Crystals of three elements and their band gaps

We consider here 9 crystals of three elements, whose band gaps were computed with AM05 in SIESTA and are listed in the table that follows. The column giving the mean atomic mass is derived from the formula, not from the calculations.

| crystal | structure | band gap (eV) | mean atomic mass (u) |
|---|---|---|---|
| Al2AsP | Cm | 1.42 | 39.96 |
| Si5Ge2Sn | Cm | 0.32 | 50.55 |
| ZnCdAu2 | P2/m | 0.00 | 142.93 |
| SrTiO3 | I4/mcm | 1.86 | 36.70 |
| ZnPbTe2 | R3m | 0.74 | 131.94 |
| SrZn2Sb2 | P-3m1 | 0.00 | 92.38 |
| Al4Ni3Rh | P4/mmm | 0.00 | 48.36 |
| BaZnF4 | Cmc2_1 | 5.01 | 46.45 |
| NaBiO2 | C2/c | 0.82 | 65.99 |

On the whole, crystals with a larger band gap have a lower mean atomic mass, though the tendency is not without exceptions. Compare ZnPbTe2 with Al4Ni3Rh. With 0.74 eV against 0.00 eV, ZnPbTe2 has a larger band gap, yet its mean atomic mass of 131.94 u is higher than the 48.36 u of Al4Ni3Rh.